Crystals that contain arsenic: minimum optical phonon frequency, volume per atom and maximum zone-centre phonon frequency without LO shift

Minimum optical phonon frequency, volume per atom and maximum zone-centre phonon frequency without LO shift, calculated with PET-OMat-S in UPET 0.3.1, for 15 crystals that contain arsenic. Values are below. Mean atomic mass was taken from the chemical formula. No calculation involved.

\begin{tabular}{lrrrr}
\hline
crystal & min. optical phonon at Γ (cm⁻¹) & mean atomic mass (u) & volume per atom (Å³) & max. phonon at Γ, no LO shift (cm⁻¹) \\
\hline
CsNa2As (Heusler) & 57 & 63 & 29.68 & 133 \\
SbAsTe2Se (Imm2) & -65 & 106 & 28.98 & 174 \\
GaIn3Sb2As2 (R3m) & 30 & 101 & 31.46 & 203 \\
Ga3In4Sb4As3 (Cm) & 38 & 99 & 30.66 & 220 \\
GaIn3As4 (Cm) & 41 & 89 & 28.14 & 229 \\
In4As3P (Amm2) & 43 & 89 & 28.84 & 280 \\
Ga3In3As4P2 (Cm) & 42 & 76 & 25.67 & 325 \\
Ge2As2Te3S2 (Cm) & -147 & 82 & 27.63 & 330 \\
AlGa5As6 (Pm) & 54 & 69 & 23.77 & 349 \\
Nb4AsP3 (Pmm2) & 82 & 67 & 16.59 & 365 \\
Y2ScAsN4 (Pmm2) & -345 & 44 & 15.61 & 522 \\
Ti4MoAs4C (P3m1) & 61 & 60 & 15.51 & 526 \\
PtAs2O6 (P-31m) & 129 & 49 & 11.24 & 608 \\
GaB2As3 (Imm2) & 105 & 53 & 16.79 & 620 \\
Ba2InAsO6 (P4/mmm) & -354 & 56 & 14.30 & 691 \\
\hline
\end{tabular}

For volume per atom, GaIn3Sb2As2 is at the top with 31.46 Å³ and PtAs2O6 at the bottom with 11.24 Å³. Where the maximum zone-centre phonon frequency without LO shift is higher, the volume per atom is mostly smaller. One case that does not fit: GaIn3Sb2As2 against CsNa2As. The maximum zone-centre phonon frequency without LO shift of GaIn3Sb2As2 is higher (203 cm⁻¹ against 133 cm⁻¹). Its volume per atom is larger (31.46 Å³ against 29.68 Å³). The table lists some phonon frequencies as negative. These are imaginary frequencies. They show that this form of the structure is not stable.